# Computed density, volume per atom and band gap for a set of crystals that contain zinc

This table gives calculated density, volume per atom and band gap for 9 crystals that contain zinc. The method is PBE, and the program is the unnamed code. Mean atomic masses are given by the formula of each crystal and are not results of the calculations. With PBE, calculated volumes usually exceed measured ones a little. The densities are correspondingly slightly low.

| crystal | density (g/cm³) | volume per atom (Å³) | band gap (eV) | mean atomic mass (u) |
|---|---|---|---|---|
| KZnF3 (cubic perovskite) | 3.81 | 14.065 | 3.7 | 32 |
| ZnF2 (P4_2/mnm) | 4.69 | 12.198 | 3.5 | 34 |
| ZnS (NiAs type) | 4.81 | 16.823 | 0.4 | 49 |
| Mg6ZnSe7 (R-3m) | 4.38 | 20.679 | 1.0 | 55 |
| ZnPt3S5O (Amm2) | 7.54 | 18.218 | 0.0 | 83 |
| Zn2TeSe (R3m) | 5.28 | 26.505 | 0.5 | 84 |
| ZnNi4Pb (P-6m2) | 10.31 | 13.616 | 0.0 | 85 |
| ZnSn2Te2Se (P3m1) | 5.73 | 30.743 | 0.2 | 106 |
| ZnPb3 (P6_3/mmc) | 9.97 | 28.603 | 0.0 | 172 |

The largest volume per atom belongs to ZnSn2Te2Se (30.743 Å³), the smallest volume per atom to ZnF2 (12.198 Å³). The mean atomic mass and the volume per atom tend to rise together: a higher mean atomic mass usually comes with a larger volume per atom. ZnNi4Pb and Mg6ZnSe7 go against the tendency. With 85 u against 55 u, the mean atomic mass of ZnNi4Pb is higher, while its volume per atom, 13.616 Å³, is smaller than that of Mg6ZnSe7, 20.679 Å³. A mean volume per atom of 25.976 Å³ holds for the 3 crystals that contain selenium, against 17.254 Å³ for the rest.